# Results for point defects in crystals that contain cobalt: outward shift of the neighbours and defect formation energy

This table gives the outward shift of the neighbours and defect formation energy for 20 point defects in crystals that contain cobalt. The values come from calculations with PBEsol, done in VASP.

| crystal | crystal structure | defect | mean outward shift of neighbours (Å) | defect formation energy (eV) |
|---|---|---|---|---|
| CoAgO2 | R-3m | Ag vacancy, cell of 27 atoms | 0.045 | 0.5 |
| Al5Co | P2/m | Al-on-Co antisite, cell of 36 atoms | 0.068 | 0.1 |
| Y2CoRu3 | R-3m | Ru vacancy, cell of 23 atoms | 0.000 | 1.8 |
| NbAlCo2 | P4/mmm | Co-on-Nb antisite, cell of 32 atoms | −0.093 | 0.1 |
| HfCo2 | cubic Laves | Hf-on-Co antisite, cell of 24 atoms | 0.059 | 0.7 |
| FeCo4Ni3 | P-4m2 | Fe-on-Ni antisite (next to 4 Co, 4 Fe and 4 Ni), cell of 32 atoms | 0.005 | 0.2 |
| Co3NiSi8 | Pm-3m | Si-on-Co antisite, cell of 24 atoms | 0.129 | 3.1 |
| InCo3SnS2 | R-3m | S-on-In antisite, cell of 28 atoms | −0.327 | 1.3 |
| Al2Co | CdI2 type | Co vacancy, cell of 26 atoms | −0.071 | 1.1 |
| Cs2ScCoBr6 | P-3m1 | Cs vacancy, cell of 29 atoms | 0.030 | 2.7 |
| ZrCo2 | cubic Laves | Co-on-Zr antisite, cell of 24 atoms | −0.061 | 0.2 |
| CoNiGe4 | R-3m | Co vacancy, cell of 23 atoms | −0.033 | 1.5 |
| NbCo2 | cubic Laves | Nb-on-Co antisite, cell of 24 atoms | 0.036 | 1.4 |
| CoNi | R-3m | Ni-on-Co antisite, cell of 32 atoms | 0.003 | −0.1 |
| CoMo15 | Pm-3m | Mo vacancy (site 2 of 4), cell of 31 atoms | −0.017 | 3.1 |
| Al4CoNiRu2 | R-3m | Co-on-Al antisite (14-fold site), cell of 32 atoms | −0.014 | 2.3 |
| LaCo2C2 | I4/mmm | C vacancy, cell of 24 atoms | 0.053 | 0.7 |
| CoPtO2 | R-3m | Co-on-Pt antisite, cell of 28 atoms | −0.090 | 0.3 |
| CoSnBi2O6 | R3 | Bi vacancy (site 2 of 2), cell of 29 atoms | 0.246 | 2.1 |
| Co3O4 | Fd-3m | Co vacancy (4-fold site), cell of 27 atoms | 0.075 | −1.3 |

The outward shift of the neighbours of the Bi vacancy in CoSnBi2O6 is 0.246 Å, the largest in the table. The outward shift of the neighbours of the S-on-In antisite in InCo3SnS2 is −0.327 Å, the smallest. No clear link between the outward shift of the neighbours and the defect formation energy can be seen here. Each defect is neutral. Its energy is given for atoms exchanged with the pure elements.